For this table I ran LAMMPS 22 Jul 2025 with EAM on 10 crystals of space group I4/mmm and took their minimum optical phonon frequency, Poisson's ratio, elastic constant C33 and volume per atom from the output.

```
crystal,min. optical phonon at Γ (cm⁻¹),Poisson's ratio,C33 (GPa),volume per atom (Å³)
Ta8Pt,60.5,0.350,249.00,17.89
AgW4,105.4,0.309,276.68,16.39
Ta2Mo5,74.1,0.313,383.17,16.19
TaW5Mo2,118.6,0.291,450.73,16.08
TaPd8,99.1,0.408,195.56,15.15
Pd3Pt5,72.4,0.392,335.70,14.82
CuPd3,137.4,0.374,216.35,14.11
Fe5Cu3,77.9,0.376,140.03,11.96
CoCu3,183.1,0.311,164.86,11.64
Co2Cu,161.1,0.324,195.52,11.36
```

Ta8Pt comes out on top in volume per atom at 17.89 Å³, while Co2Cu sits at the bottom with 11.36 Å³. I see a general trend: a larger volume per atom usually comes with a higher elastic constant C33.

Ta8Pt and TaW5Mo2 don't fit the trend. Although Ta8Pt has the larger volume per atom (17.89 Å³ versus 16.08 Å³), its elastic constant C33 is lower: 249.00 GPa against 450.73 GPa. I see this again for Fe5Cu3 against Co2Cu. The values of 11.96 Å³ and 11.36 Å³ make Fe5Cu3 the one with the larger volume per atom, whereas its elastic constant C33, at 140.03 GPa, is lower than the value for Co2Cu, 195.52 GPa. I averaged the volume per atom separately: 12.27 Å³ for the 4 crystals that contain copper, and 16.09 Å³ for the rest.